## Calculated electron affinity, ionisation energy and minimum direct gap of films with (10-11) faces

The following values of electron affinity, ionisation energy and minimum direct gap were computed for 7 films with (10-11) faces. All calculations were performed with PBE0@PBE in GPAW 26.7.0. The calculations were performed on structures previously relaxed with PBE.

| crystal | crystal structure | film | electron affinity (eV) | ionisation energy (eV) | minimum direct gap (eV) |
|---|---|---|---|---|---|
| Li2HfN2(10-11) | P-3m1 | 7.5 Å | 1.70 | 4.466 | 2.882 |
| In2O3(10-11) | R-3c | 9.2 Å | 5.45 | 8.390 | 2.938 |
| Li2SnN2(10-11) | P-3m1 | 10.1 Å | 2.18 | 4.896 | 2.943 |
| ZnSnO3(10-11) | R-3 | 8.9 Å | 5.16 | 8.642 | 3.484 |
| C(10-11) | P6_3/mmc | 6.8 Å, H-capped | 0.41 | 4.471 | 4.057 |
| NaSbO3(10-11) | R-3 | 4.5 Å | 3.36 | 8.139 | 4.803 |
| MgSiO3(10-11) | R-3 | 8.0 Å | 1.68 | 7.264 | 5.589 |

At one end of the range lies In2O3(10-11), whose electron affinity of 5.45 eV is the largest in the table. At the other end lies C(10-11), with 0.41 eV. Crystals with a larger electron affinity are generally found to have a higher ionisation energy as well, although the trend is not followed in every case. If Li2HfN2(10-11) is compared with C(10-11), the tendency is seen to be reversed. The electron affinity of Li2HfN2(10-11) (1.70 eV) is larger than that of C(10-11) (0.41 eV), whereas its ionisation energy (4.466 eV) is lower than that of C(10-11) (4.471 eV). A similar electron affinity does not guarantee a similar ionisation energy. For Li2HfN2(10-11) and MgSiO3(10-11), the electron affinity is 1.70 eV and 1.68 eV, but the ionisation energy is 4.466 eV and 7.264 eV.